Minimum direct gap and mean nearest-neighbour distance of crystals of four elements

Below are minimum direct gap and mean nearest-neighbour distance for 14 crystals of four elements. The values were computed with r2SCAN+rVV10, using the unnamed code.

| crystal | structure | minimum direct gap (eV) | mean nearest-neighbour distance (Å) |
|---|---|---|---|
| Ba2TaGaO6 | Fm-3m | 4.464 | 2.17 |
| Ba2LaTaO6 | Fm-3m | 4.060 | 2.24 |
| HfTi2GeO8 | Pm | 3.932 | 1.84 |
| HfZn2SnO6 | R3 | 3.237 | 2.03 |
| Ba2HfTiO6 | P4mm | 2.990 | 2.14 |
| ZrTiPb2O6 | Pmm2 | 2.710 | 2.03 |
| HfAl2SnO6 | P4/mmm | 2.525 | 1.97 |
| Ca2NbBiO6 | Pmm2 | 2.219 | 2.05 |
| GeSnI2Br2 | P2/m | 1.911 | 2.92 |
| Zn5TeSe3S | Imm2 | 1.603 | 2.44 |
| MgZn2CdO4 | Amm2 | 1.117 | 1.98 |
| Sc4InBN6 | P3m1 | 1.115 | 1.97 |
| ScGe2SbSe5 | P3m1 | 0.752 | 2.73 |
| AlGa3PN3 | Cm | 0.428 | 2.00 |

In this table, minimum direct gap does not follow mean nearest-neighbour distance in any clear way. Crystals that contain barium (3 of them) average 3.838 eV in minimum direct gap. The remaining crystals average 1.959 eV.